Below are formation energy and mean nearest-neighbour distance of 11 crystals of space group R-3m, calculated with PBEsol using VASP 6.6.1.

```
crystal   formation energy (eV/atom)  mean nearest-neighbour distance (Å)
Ti3NO3                         −2.55                                1.929
TiCrN2                         −1.27                                2.060
Ti4AlN5                        −1.81                                2.066
Au2IN3                          1.14                                2.129
ZrWN2                          −1.01                                2.194
Zr4C3                          −0.83                                2.270
Cu5Ge2                          0.05                                2.435
Zn4AgPd3                       −0.33                                2.634
GdIr3                          −0.55                                2.721
TiGe                           −0.37                                2.723
AgW                             0.58                                2.756
```

On the whole, mean nearest-neighbour distance follows formation energy: where the formation energy is higher, the mean nearest-neighbour distance tends to be larger. Au2IN3 and GdIr3 go against this: Au2IN3 has the higher formation energy of the two (1.14 eV/atom against −0.55 eV/atom), yet its mean nearest-neighbour distance is smaller, 2.129 Å against 2.721 Å. Split by whether they contain titanium, the crystals differ in mean formation energy: −1.50 eV/atom for those 4, −0.14 eV/atom for the others. Of all entries, Au2IN3 has the highest formation energy (1.14 eV/atom) and Ti3NO3 the lowest (−2.55 eV/atom).